This table contains calculated maximum zone-centre phonon frequency without LO shift, volume per atom and formation energy for 11 crystals that contain phosphorus. Method: PBEsol+D3. Program: SIESTA. Unlike the other quantities, the mean atomic mass requires no calculation beyond the formula.

```
crystal            max. phonon at Γ, no LO shift (cm⁻¹)  volume per atom (Å³)  formation energy (eV/atom)  mean atomic mass (u)
P2Te2Se (R-3m)                                      331                23.541                        0.05                  79.2
AlGa3Bi2P2 (Amm2)                                   402                25.431                       -0.07                  89.5
AlTlAsP (R3m)                                       423                24.737                       -0.12                  84.3
In2AsP (P-4m2)                                      307                26.628                       -0.19                  83.9
In3AsP2 (Imm2)                                      331                26.299                       -0.20                  80.2
AlGa3Sb2P2 (Amm2)                                   417                24.205                       -0.21                  67.7
Al3SbAsP (P3m1)                                     426                24.017                       -0.32                  51.4
Al3AsP2 (Imm2)                                      447                21.221                       -0.53                  36.3
Al2PN (Cm)                                          643                14.720                       -0.84                  24.7
Sr2Au2AsP (P-6m2)                                   215                22.854                       -0.96                 112.5
SiBPN4 (R3)                                        1385                11.903                       -1.10                  18.0
```

The table shows a tendency for the maximum zone-centre phonon frequency without LO shift to be lower in crystals whose mean atomic mass is higher. Against the trend, AlTlAsP, although its mean atomic mass (84.3 u) is higher than that of P2Te2Se (79.2 u), has a maximum zone-centre phonon frequency without LO shift of 423 cm⁻¹, which is higher than the 331 cm⁻¹ of P2Te2Se. Across the table, the maximum zone-centre phonon frequency without LO shift ranges from 215 cm⁻¹ for Sr2Au2AsP to 1385 cm⁻¹ for SiBPN4.